## Calculated minimum direct gaps of crystals of two elements

We calculated the minimum direct gaps for 14 crystals of two elements and collected the results in the table below. The method was BLYP, and the program was Quantum ESPRESSO. The structures used here came from an earlier relaxation with PBE. Unlike the other columns, the mean atomic mass needed no calculation. We worked it out from the formula.

| crystal | structure | mean atomic mass (u) | minimum direct gap (eV) |
|---|---|---|---|
| SiO2 | R32 | 20 | 5.6 |
| SiC | zinc blende | 20 | 4.8 |
| SiC | wurtzite | 20 | 4.2 |
| ZrO2 | Pca2_1 | 41 | 4.0 |
| SiC | P6_3mc | 20 | 3.4 |
| SiC | R3m | 20 | 3.4 |
| GeO2 | R32 | 35 | 3.1 |
| SnO2 | R32 | 50 | 2.0 |
| GaN | zinc blende | 42 | 1.6 |
| HgTe | P3_221 | 164 | 0.8 |
| SiGe | I-4m2 | 50 | 0.7 |
| WO3 | P4/nmm | 58 | 0.7 |
| Rb2O | R-3m | 62 | 0.6 |
| Si4Sn | R-3m | 46 | 0.3 |

Of all the crystals, SiO2 had the largest minimum direct gap (5.6 eV), while Si4Sn had the smallest (0.3 eV). As a rule, a larger minimum direct gap went along with a lower mean atomic mass in this table. The rule was a tendency, and it had exceptions. The trend breaks for HgTe and Si4Sn. Although the minimum direct gap of HgTe is larger (0.8 eV, compared with 0.3 eV for Si4Sn), the mean atomic mass of HgTe is higher (164 u, compared with 46 u).